## Calculated distance to the site's neighbours, substitution energy and density of states near the Fermi level of vanadium-doped crystals

We ran PBE calculations in VASP 6.6.1 for 15 vanadium-doped crystals. The table gives the resulting distance to the site's neighbours, substitution energy and density of states near the Fermi level for each of them.

| crystal | crystal structure | defect | mean distance to neighbours (Å) | substitution energy (eV) | DOS within 0.4 eV of the Fermi level (states/eV per atom) |
|---|---|---|---|---|---|
| Mo | bcc | V-doped, cell of 32 atoms | 2.72 | -0.465 | 0.660 |
| Hf5Si3N | P6_3/mcm | V-doped, cell of 36 atoms | 2.65 | -0.017 | 0.364 |
| TiTaAl6 | P4/mmm | V-doped, +1% biaxial strain in the (001) plane, cell of 32 atoms | 2.81 | 0.560 | 0.314 |
| ZrN | I4/mmm | V-doped, +3% biaxial strain in the (001) plane, cell of 32 atoms | 2.30 | 2.362 | 0.368 |
| Ta | bcc | V-doped, cell of 32 atoms | 2.82 | 0.216 | 1.312 |
| Nb2C | CdI2 type | V-doped, cell of 27 atoms | 2.10 | 0.355 | 0.518 |
| Ti2CN | R-3m | V-doped, cell of 28 atoms | 2.13 | 1.217 | 0.345 |
| HfTi2MoN4 | P3m1 | V-doped, cell of 32 atoms | 2.19 | 0.615 | 0.514 |
| WMoSi4 | P4/mmm | V-doped, cell of 24 atoms | 2.59 | -0.315 | 0.192 |
| TiAl | P-3m1 | V-doped, cell of 36 atoms | 2.85 | 0.493 | 0.835 |
| Ti2RuRe | Heusler | V-doped, cell of 32 atoms | 2.72 | 0.663 | 0.641 |
| TaNbP2 | P-6m2 | V-doped, cell of 36 atoms | 2.49 | 0.512 | 0.264 |
| ZrHfTiN3 | P3m1 | V-doped, cell of 24 atoms | 2.19 | 1.586 | 0.375 |
| HfWN2 | P-6m2 | V-doped, cell of 36 atoms | 2.29 | 0.751 | 0.243 |
| ZrHfMo4 | F-43m | V-doped, cell of 24 atoms | 3.15 | 1.630 | 0.688 |

The highest substitution energy belongs to V-doped ZrN and the lowest substitution energy to V-doped Mo, with 2.362 eV and -0.465 eV respectively. Across this set, knowing the substitution energy of a crystal says little about its distance to the site's neighbours.

Each defect is neutral, and any atom added or removed is exchanged with its pure element.